In VASP 6.6.1, with AM05, the density, mean nearest-neighbour distance and band gap were calculated for 10 crystals of space group R-3, and the table reports the results. Mean atomic masses in the table follow directly from the formulas and are not results of the calculations.

```
crystal    mean atomic mass (u)  density (g/cm³)  mean nearest-neighbour distance (Å)  band gap (eV)
Ba2TaBiO6                 76.06             8.08                               2.1679          2.486
Ge                        72.63             5.89                               2.4759          0.000
CaSnBi2O6                 67.27             7.41                               2.1583          2.812
Ir3RuO8                   67.14            11.67                               1.9805          0.000
La2MnCoO6                 48.77             7.15                               2.0197          0.000
CaLa2MnO6                 46.88             6.05                               2.0322          1.722
Ga2O3                     37.49             6.10                               1.9193          2.757
Si                        28.09             2.64                               2.3554          0.000
AlInB2O6                  25.94             4.69                               1.5162          4.082
Al2O3                     20.39             3.76                               1.8552          5.916
```

Taken over the whole table, a higher density is mostly found together with a higher mean atomic mass. Compare Ge and La2MnCoO6. Although the mean atomic mass of Ge is higher (72.63 u against 48.77 u), its density (5.89 g/cm³) is lower than the 7.15 g/cm³ of La2MnCoO6.

In spite of the heavier atoms of Ge, each one takes up 20.5 Å³ against 11.3 Å³ in La2MnCoO6, and this makes Ge the less dense crystal. With a mean atomic mass of 67.27 u for CaSnBi2O6 and 67.14 u for Ir3RuO8, the two are almost alike in this respect, while their densities of 7.41 g/cm³ and 11.67 g/cm³ differ clearly.